## Band gaps computed for crystals of space group R-3c that contain aluminium

The table lists band gaps for 8 crystals of space group R-3c that contain aluminium, calculated with HSE06 in the unnamed code. Before the calculations, each structure was relaxed using r2SCAN. The mean atomic mass is derived from the composition alone, not from the calculations.

```
crystal	band gap (eV)	mean atomic mass (u)
ScAlO3	5.78	24
YAlO3	6.75	33
Al2O3	8.10	20
AlInO3	3.77	38
Al5W	0.00	53
TiAl5	0.00	30
NbAl5	0.00	38
Al5Mo	0.00	38
```

For the remaining entries the mean band gap is 0.00 eV, against 6.10 eV for the 4 that contain oxygen. A larger band gap tends to go with a lower mean atomic mass in this set. Compare AlInO3 with TiAl5: band gap 3.77 eV and 0.00 eV, mean atomic mass 38 u and 30 u. Here the larger band gap comes with the higher mean atomic mass.